**Computed minimum direct gap and ionisation energy for a set of single layers that contain oxygen**

Listed below are 8 single layers that contain oxygen with their minimum direct gap and ionisation energy, calculated in VASP 6.6.1 at the rVV10 level.

\begin{tabular}{lrr}
\hline
crystal & minimum direct gap (eV) & ionisation energy (eV) \\
\hline
CoAuH4O4 & 0.7 & 3.602 \\
NbBr2O & 1.0 & 5.839 \\
PbO & 2.5 & 4.742 \\
CaCl2O4 & 2.8 & 5.006 \\
SnO & 2.9 & 5.546 \\
ZnWO4 & 3.5 & 7.737 \\
PbSeO3 & 3.6 & 6.091 \\
Al2Si4O11 & 4.1 & 7.083 \\
\hline
\end{tabular}

Ordering the crystals by minimum direct gap shows that the ionisation energy is generally higher where the minimum direct gap is larger. The tendency does not hold for CaCl2O4 compared with NbBr2O. Although the minimum direct gap of CaCl2O4 is larger, at 2.8 eV against 1.0 eV, its ionisation energy of 5.006 eV is lower than the 5.839 eV of NbBr2O. The ionisation energy is highest for ZnWO4, at 7.737 eV, and lowest for CoAuH4O4, at 3.602 eV.